**Crystals of space group P-6m2: mean nearest-neighbour distance, Fermi velocity and density**

The mean nearest-neighbour distance, Fermi velocity and density given here for 10 crystals of space group P-6m2 are computed values. They come from PBE calculations carried out with SIESTA 5.4.2.

```
crystal,mean nearest-neighbour distance (Å),mean Fermi velocity (×10⁵ m/s),density (g/cm³)
AlIn3,3.16,10.848,6.024
AgAu2Sn,2.82,8.164,11.506
SrPbP,3.08,6.534,5.945
Hg2AsF,2.64,6.394,8.483
HfTaN2,2.23,4.912,14.292
ZrTaN2,2.24,4.509,10.889
Ir3Mo,2.72,4.464,18.882
TiTaN2,2.17,3.759,10.375
ZrVN2,2.16,3.567,6.767
AlGaAsN,2.31,3.324,4.372
```

The Fermi velocity of AlIn3 is the highest in this set, at 10.848 ×10⁵ m/s. At the other end, AlGaAsN has a Fermi velocity of 3.324 ×10⁵ m/s. There is a tendency for Fermi velocity and mean nearest-neighbour distance to move in the same direction. Crystals with a higher Fermi velocity mostly show a larger mean nearest-neighbour distance. Compare HfTaN2 with Ir3Mo. The Fermi velocity is 4.912 ×10⁵ m/s for HfTaN2 and 4.464 ×10⁵ m/s for Ir3Mo. The mean nearest-neighbour distance, however, is 2.23 Å for HfTaN2 and 2.72 Å for Ir3Mo, so that of HfTaN2 is smaller. TiTaN2 and AlGaAsN form another exception. The Fermi velocity of TiTaN2 (3.759 ×10⁵ m/s) is higher than that of AlGaAsN (3.324 ×10⁵ m/s). The mean nearest-neighbour distance of TiTaN2 (2.17 Å) is, however, smaller than that of AlGaAsN (2.31 Å). For TiTaN2 3.759 ×10⁵ m/s, ZrTaN2 4.509 ×10⁵ m/s, HfTaN2 4.912 ×10⁵ m/s, the Fermi velocity increases monotonically. The only change along the series is one element descending its group. The 5 crystals that contain nitrogen have a mean Fermi velocity of 4.014 ×10⁵ m/s. For the others, the mean is 7.281 ×10⁵ m/s. The Fermi velocity of ZrTaN2 (4.509 ×10⁵ m/s) is close to that of Ir3Mo (4.464 ×10⁵ m/s). The mean nearest-neighbour distance, however, is 2.24 Å for ZrTaN2 and 2.72 Å for Ir3Mo.